Crystals that contain titanium: band gap, electronic permittivity and birefringence

The table below lists the band gap, electronic permittivity and birefringence of 6 crystals that contain titanium, calculated with SG4 in VASP 6.6.1. The geometries used here come from an earlier relaxation with r2SCAN.

```
crystal,structure,band gap (eV),electronic relative permittivity,"birefringence, extraordinary less ordinary index"
Mg2TiSnO6,R3,3.193,4.37,-0.208
Sr2TiO4,I4/mmm,1.975,5.05,-0.073
MgTiO3,R3c,3.438,5.12,-0.120
CaTiO3,R3c,2.793,5.80,-0.095
SrTiO3,R3c,2.031,6.16,-0.033
CdTiO3,R3c,2.489,6.36,-0.179
```

The birefringence and the band gap broadly move in opposite directions. Crystals with a higher birefringence mostly have a smaller band gap. One departure from the trend: MgTiO3 has a higher birefringence than Mg2TiSnO6 (-0.120 versus -0.208), while its band gap is larger (3.438 eV versus 3.193 eV). For MgTiO3 -0.120, CaTiO3 -0.095, SrTiO3 -0.033, with one element exchanged down the periodic table, the birefringence increases monotonically.